# Crystals of space group R3m that contain nitrogen: estimated Vickers hardness and mean nearest-neighbour distance

Each row holds one of 8 crystals of space group R3m that contain nitrogen, with its estimated Vickers hardness and mean nearest-neighbour distance as calculated by PET-OMAD-S in UPET.

| crystal | estimated Vickers hardness (GPa) | mean nearest-neighbour distance (Å) |
|---|---|---|
| GaInAsN | 2.48 | 2.2382 |
| In8As4PN3 | 3.69 | 2.3356 |
| Al2In3As4N | 4.43 | 2.4103 |
| Ga2In5N7 | 8.62 | 2.0710 |
| GaInN2 | 10.24 | 1.9948 |
| AlN | 17.46 | 1.8936 |
| Ge2SnN4 | 20.20 | 1.9821 |
| GaBN2 | 20.50 | 1.6490 |

The table's largest mean nearest-neighbour distance belongs to Al2In3As4N (2.4103 Å), its smallest to GaBN2 (1.6490 Å). A larger mean nearest-neighbour distance generally goes with a lower estimated Vickers hardness in this table. Al2In3As4N breaks the pattern relative to GaInAsN. Its mean nearest-neighbour distance is larger (2.4103 Å against 2.2382 Å), while its estimated Vickers hardness is higher (4.43 GPa against 2.48 GPa). GaInN2 and Ge2SnN4 have nearly the same mean nearest-neighbour distance (1.9948 Å and 1.9821 Å) but clearly different estimated Vickers hardnesses (10.24 GPa and 20.20 GPa).

Whether all of these crystals can be made lies outside what these calculations show. Some are known only on paper.